Table of formation energy and volume per atom for crystals of two elements

This table gives formation energy and volume per atom for 15 crystals of two elements. The values are not measured. They were calculated with optB86b-vdW, using VASP 6.6.1. The column with the mean atomic mass was not calculated. It is obtained from the formula of each crystal.

```
crystal     structure  mean atomic mass (u)  formation energy (eV/atom)  volume per atom (Å³)
Si2Sn    antifluorite                    58                      0.7357                  23.5
SiSn        NiAs type                    73                      0.3516                  22.6
Al2Ge3           Fmmm                    54                      0.1575                  18.2
Cr3Ge        P6_3/mmc                    57                      0.0504                  12.1
NbMo3          P4/mmm                    95                     -0.0754                  16.1
V3W5            Im-3m                   134                     -0.0906                  14.8
V5Mo3          P4/mmm                    68                     -0.1023                  13.9
MoGe2          P6_222                    80                     -0.1200                  15.4
Rb2Hg7          P-3m1                   175                     -0.2422                  30.9
VNi2             Immm                    56                     -0.2562                  11.2
NiGe             Pnma                    66                     -0.3304                  13.6
NiSi             Pmmn                    43                     -0.4455                  11.6
PtSn2        fluorite                   144                     -0.4690                  23.0
CdS          wurtzite                    72                     -0.7015                  25.4
SnO            Pmn2_1                    67                     -1.3855                  18.6
```

Knowing the mean atomic mass of a crystal in this table does not tell us much about its formation energy. SiSn and CdS have nearly the same mean atomic mass (73 u and 72 u), but clearly different formation energies (0.3516 eV/atom and -0.7015 eV/atom). For the 3 crystals that contain silicon, the mean formation energy is 0.2139 eV/atom, compared with -0.2971 eV/atom for the others. Among these crystals, the formation energy ranges from -1.3855 eV/atom for SnO to 0.7357 eV/atom for Si2Sn.